Calculated maximum zone-centre phonon frequency without LO shift, formation energy and volume per atom of crystals of three elements

We calculated the maximum zone-centre phonon frequency without LO shift, formation energy and volume per atom of 8 crystals of three elements with PBEsol as implemented in VASP 6.6.1, and the table that follows reports the values obtained.

| crystal | structure | max. phonon at Γ, no LO shift (cm⁻¹) | formation energy (eV/atom) | volume per atom (Å³) |
|---|---|---|---|---|
| ZnSnP2 | P-4m2 | 330.14 | −0.18 | 22.275 |
| MgSnO2 | R-3m | 472.36 | −1.73 | 12.499 |
| NbAl2Ru3 | P4/mmm | 373.16 | −0.59 | 14.016 |
| Zn3CdO4 | P3m1 | 563.64 | −1.34 | 12.849 |
| NbWMo2 | Heusler | 250.85 | −0.11 | 15.869 |
| Ti2Al5Mo | P4/mmm | 350.41 | −0.33 | 15.325 |
| HfCdN2 | P3m1 | 659.69 | −0.91 | 13.402 |
| ZrNbN2 | P4/mmm | 535.00 | −1.58 | 11.130 |

On the whole, the formation energy is lower where the maximum zone-centre phonon frequency without LO shift is higher, even if not every pair of crystals follows this pattern. An exception to the trend appears when HfCdN2 is compared with MgSnO2. The maximum zone-centre phonon frequency without LO shift of HfCdN2, 659.69 cm⁻¹, is higher than that of MgSnO2, 472.36 cm⁻¹, and still its formation energy is higher, −0.91 eV/atom against −1.73 eV/atom. The calculated maximum zone-centre phonon frequency without LO shift reaches its largest value for HfCdN2, namely 659.69 cm⁻¹, and its smallest for NbWMo2, namely 250.85 cm⁻¹.